## Maximum gap near the Fermi level and change in volume per atom of point defects in crystals that contain gallium

The table summarizes the maximum gap near the Fermi level and change in volume per atom computed for 14 point defects in crystals that contain gallium, using the r2SCAN method as implemented in GPAW.

\begin{tabular}{lrrrr}
\hline
crystal & crystal structure & defect & max. gap near the Fermi level (eV) & change in volume (\%) \\
\hline
GaAlAs2 & R3m & Si-doped, cell of 28 atoms & 1.3 & 0.026 \\
GaAlN2 & R3m & P-doped, cell of 28 atoms & 2.7 & 4.760 \\
Ga2Se3 & Cc & 25\% Ge & 0.8 & 3.938 \\
AlGaSbAs & Pm & 12.5\% Ge & 0.4 & 0.556 \\
GaB2As3 & P3m1 & Si-doped, cell of 24 atoms & 0.2 & 4.110 \\
AlGa4As5 & I-4 & Pb-doped, cell of 40 atoms & 0.8 & 2.446 \\
Ga2CdSe4 & I-4 & Hg-doped, cell of 35 atoms & 1.8 & 0.434 \\
Ga5AsP4 & Imm2 & 10\% Si & 1.3 & -0.670 \\
Al2Ga3As5 & R3m & Zn-doped, cell of 30 atoms & 1.1 & -0.291 \\
Al2GaAs3 & P3m1 & 11.1\% Si & 1.3 & -0.056 \\
GaAlP2 & P3m1 & 12.5\% Se & 1.7 & 1.920 \\
AlGaInAs3 & Imm2 & 6.67\% Se & 0.8 & 1.219 \\
AlGa2Sb2As & Imm2 & Te-doped, cell of 30 atoms & 0.6 & 1.027 \\
Al3Ga3PN5 & P1 & 6.67\% S & 2.0 & 3.414 \\
\hline
\end{tabular}

The upper end of the maximum gap near the Fermi level range is occupied by P-doped GaAlN2 (2.7 eV) and the lower end by Si-doped GaB2As3 (0.2 eV). The maximum gap near the Fermi level and the change in volume per atom of the listed crystals do not appear to be correlated in any clear way. A mean maximum gap near the Fermi level of 0.9 eV is found for the 9 crystals that contain arsenic, and of 1.8 eV for the others.